Here we collect calculated values of the density, formation energy and volume per atom for 9 crystals that contain germanium. Every value comes from SevenNet-0 calculations run in SevenNet.

\begin{tabular}{lrrrr}
\hline
crystal & structure & density (g/cm³) & formation energy (eV/atom) & volume per atom (Å³) \\
\hline
Ge3As4 & P6\_3 & 4.4 & 0.1288 & 27.90 \\
Ge3As4 & I-43d & 5.4 & 0.0662 & 22.91 \\
SiGe4 & C2/m & 4.6 & -0.0131 & 22.82 \\
LuAuGe & P6\_3mc & 12.1 & -0.7893 & 20.38 \\
W2Si3Ge & C2/m & 10.3 & -0.2969 & 14.14 \\
Cu4SiGeO8 & I-4m2 & 5.1 & -1.2103 & 11.29 \\
ZnGe2O5 & P-1 & 5.4 & -1.5908 & 11.09 \\
TiGeO4 & Pnc2 & 5.1 & -2.3314 & 10.01 \\
Ge2SiN4 & R3m & 5.6 & -0.2831 & 9.63 \\
\hline
\end{tabular}

The formation energy and the volume per atom tend to rise together: a higher formation energy mostly goes with a larger volume per atom. One case running against this is Ge2SiN4, whose formation energy (-0.2831 eV/atom) exceeds that of Cu4SiGeO8 (-1.2103 eV/atom) while its volume per atom (9.63 Å³) is smaller than that of Cu4SiGeO8 (11.29 Å³). The 3 crystals that contain oxygen have a mean formation energy of -1.7108 eV/atom, the others a mean of -0.1979 eV/atom. Of the crystals listed, Ge3As4 (P6_3) has the highest formation energy (0.1288 eV/atom) and TiGeO4 the lowest (-2.3314 eV/atom).